Crystals with the wurtzite structure: calculated minimum direct gaps

This entry collects minimum direct gaps for 9 crystals with the wurtzite structure. The values come from HSEsol calculations carried out in VASP. The crystal structures were relaxed beforehand with PBEsol. Unlike the other columns, the mean atomic mass is fixed by the formula and was not calculated.

```
crystal  mean atomic mass (u)  minimum direct gap (eV)
AlSb                    74.37                      1.6
CdS                     72.23                      2.1
AgBr                    93.89                      2.2
AgI                    117.39                      2.4
AlAs                    50.95                      2.5
AgCl                    71.66                      2.5
AlP                     28.98                      3.2
ZnS                     48.72                      3.4
BN                      12.41                      9.9
```

There is a broad tendency for the minimum direct gap to fall as the mean atomic mass rises, with some exceptions. AgI and AlSb run against this trend. The mean atomic mass of AgI is higher (117.39 u versus 74.37 u), while its minimum direct gap is larger (2.4 eV versus 1.6 eV). The minimum direct gap shows no steady trend through AgCl 2.5 eV, AgBr 2.2 eV, AgI 2.4 eV, where a single element is exchanged for the next one down the group. BN has the largest minimum direct gap in the table, at 9.9 eV, while AlSb has the smallest, at 1.6 eV.